Computed distance to the site's neighbours and change in volume per atom for point defects in crystals that contain aluminium

The distance to the site's neighbours and change in volume per atom below are computed values. We got them with PBE+D3(BJ) in CP2K 2026.2, for 18 point defects in crystals that contain aluminium.

| crystal | crystal structure | defect | mean distance to neighbours (Å) | change in volume (%) |
|---|---|---|---|---|
| CaAlF5 | C2/c | Pb-doped, cell of 28 atoms | 2.2494 | 5.659 |
| Al2B3As5 | C2 | 11.1% Ge | 2.4329 | 3.275 |
| AlBN2 | P3m1 | 25% C, −1% biaxial strain in the (0001) plane | 1.8114 | 2.942 |
| AlInP2 | R3m | 14.3% Sn | 2.6467 | 2.366 |
| AlTlAsP | P3m1 | 25% Sn | 2.8575 | 2.098 |
| Sr2Al2GaGe | Pmm2 | Pb-doped, cell of 24 atoms | 2.6862 | 1.986 |
| Al4AsP3 | R3m | Sb-doped, cell of 32 atoms | 2.5573 | 1.611 |
| Al3AsP2 | C222 | 25% Se | 2.5293 | 1.454 |
| Al2GaSb2As | P3m1 | Te-doped, cell of 24 atoms | 2.7412 | 1.033 |
| AlP | zinc blende | Si-doped, cell of 32 atoms | 2.4069 | 0.833 |
| Al2SbAs | P-4m2 | Ge-doped, cell of 32 atoms | 2.6407 | 0.672 |
| Al3In2As5 | Imm2 | 10% Ge | 2.5452 | 0.308 |
| Al3GaIn2N6 | P31m | Si-doped, cell of 36 atoms | 1.8197 | 0.204 |
| AlInAs2 | P-4m2 | 25% Cd, +2.4% biaxial strain in the (001) plane | 2.6290 | 0.021 |
| Al4PN3 | P3m1 | 8.33% C | 1.9394 | -0.085 |
| Al2SbP | P-4m2 | Te-doped, cell of 32 atoms | 2.7058 | -0.404 |
| AlGa2InSb4 | P3m1 | Ge-doped, cell of 32 atoms | 2.4929 | -1.714 |
| Al3Ga3P2N4 | Cm | 25% C | 1.9662 | -5.013 |

The change in volume per atom runs from -5.013 % for Al3Ga3P2N4 with 25% C up to 5.659 % for Pb-doped CaAlF5. The distance to the site's neighbours doesn't tell you much about the change in volume per atom here. They aren't related in any clear way. The distance to the site's neighbours of Al4PN3 with 8.33% C is 1.9394 Å. For Al3Ga3P2N4 with 25% C it's 1.9662 Å. Almost the same. But the change in volume per atom is -0.085 % for one and -5.013 % for the other. Average the change in volume per atom over the 5 crystals that contain gallium. You get -0.701 %. Over the rest, 1.596 %.